## Calculated band gaps of crystals that contain calcium

The data set covers 8 crystals that contain calcium. Their band gaps are computed values, from PBE+U calculations run in SIESTA. Before these calculations, all geometries had been optimised using PBE. Mean atomic masses are included for reference and are derived from the formulae, not from the calculations.

```
crystal	structure	band gap (eV)	mean atomic mass (u)
BaCaHf2O6	P4/mmm	3.56	63.0
BaCaZr2O6	P4/mmm	3.12	45.6
BaCaTi2O6	P4/mmm	2.07	36.9
Sr2CaZr2O7	I4mm	3.05	42.5
SrCaTi2O6	I-42m	2.52	31.9
Sr2CaHf2O7	I4mm	3.55	57.0
Ca2TiSnO6	P4/mmm	2.20	34.3
CaTiO3	cubic perovskite	2.17	27.2
```

Across the set, band gap ranges from 2.07 eV for BaCaTi2O6 to 3.56 eV for BaCaHf2O6. Sorting the table by band gap shows that the mean atomic mass is mostly higher where the band gap is larger, though not in every case. SrCaTi2O6 and BaCaTi2O6 go against this tendency. The band gap of SrCaTi2O6 is larger (2.52 eV compared with 2.07 eV), but its mean atomic mass, at 31.9 u, is lower than the 36.9 u of BaCaTi2O6. The entries BaCaTi2O6 2.07 eV, BaCaZr2O6 3.12 eV, BaCaHf2O6 3.56 eV differ in a single element, taken from successive rows of one group. Going down the group, the band gap increases each time. Averaged over the 4 entries that contain titanium, the band gap is 2.24 eV, compared with 3.32 eV for the rest.